We calculated the density of states near the Fermi level, maximum atomic spin moment and Fermi velocity of 14 crystals that contain nickel with PBEsol, using GPAW, and collect the results in the table below. The crystal structures used in these calculations had been relaxed beforehand with PBE. The mean atomic mass listed in the table is not a calculated quantity but follows directly from the chemical formula.

| crystal | structure | DOS within 0.2 eV of the Fermi level (states/eV per atom) | mean atomic mass (u) | max. spin moment of an atom (μB) | mean Fermi velocity (×10⁵ m/s) |
|---|---|---|---|---|---|
| MnGaNiPt | F-43m | 0.624 | 95 | 3.5 | 4.8 |
| MnInNi2 | Heusler | 0.694 | 72 | 3.5 | 4.5 |
| FeNiPtMo | P4mm | 0.851 | 101 | 2.8 | 3.1 |
| Fe2NiPt | P2/m | 0.887 | 91 | 2.8 | 3.1 |
| CoNi2Pd | P4/mmm | 1.126 | 71 | 1.8 | 3.0 |
| CoNiCuPt | P4mm | 1.013 | 94 | 1.8 | 3.0 |
| Fe2CoNi | Cmmm | 0.929 | 57 | 2.6 | 2.9 |
| GaFeNiPt | F-43m | 0.986 | 95 | 2.9 | 2.9 |
| NiPd | R-3m | 1.664 | 83 | 0.9 | 2.8 |
| Ni2Pt | CdI2 type | 1.641 | 104 | 0.8 | 2.8 |
| NiCuIr | P3m1 | 1.236 | 105 | 0.4 | 2.7 |
| NiPd | NiAs type | 1.832 | 83 | 0.9 | 2.2 |
| LiNiO2 | R-3m | 0.611 | 24 | 0.8 | 1.6 |
| BeNiO2 | P3m1 | 0.223 | 25 | 1.5 | 1.2 |

Averaged over the 4 crystals that contain iron, the maximum atomic spin moment is 2.8 μB, against 1.6 μB for the others. A higher Fermi velocity is, for most of the crystals, accompanied by a larger maximum atomic spin moment. This trend is not without exceptions. Ni2Pt has a higher Fermi velocity than BeNiO2 (2.8 ×10⁵ m/s against 1.2 ×10⁵ m/s), yet its maximum atomic spin moment is smaller (0.8 μB against 1.5 μB).